The table below lists the maximum zone-centre phonon frequency without LO shift and minimum optical phonon frequency of 15 crystals that contain hafnium, calculated with PET-OMat-S in UPET.

```
crystal,structure,"max. phonon at Γ, no LO shift (cm⁻¹)",min. optical phonon at Γ (cm⁻¹)
ZrHfMo4N6,C2/m,644.00,-189.68
HfRuWN3,I4mm,746.79,-84.53
HfAgGe,I4/mmm,202.38,68.97
HfTiC,R3m,607.48,198.07
HfVSe4,Cmmm,266.96,19.62
HfAlC2,P-6m2,664.72,222.34
HfB2,P6/mmm,788.42,438.35
Zr4Hf3N7,C2/m,506.67,91.54
Hf2VRu2N5,I4/mmm,622.18,-183.36
Ca2HfPbO6,I4/m,746.50,-180.34
HfTi2VSi4,Pmm2,402.29,66.43
Hf3Ta5N8,Pmm2,654.90,84.19
KScHf2Se6,Amm2,269.58,-45.06
ZrHfSi2,Pmm2,385.42,-70.13
HfCo4Mo,F-43m,340.25,29.75
```

The minimum optical phonon frequency ranges from -189.68 cm⁻¹ for ZrHfMo4N6 to 438.35 cm⁻¹ for HfB2. No clear connection between the minimum optical phonon frequency and the maximum zone-centre phonon frequency without LO shift can be discerned in these data. In the table of phonon frequencies, negative values denote imaginary frequencies. Their presence indicates that the structure is not stable in this form.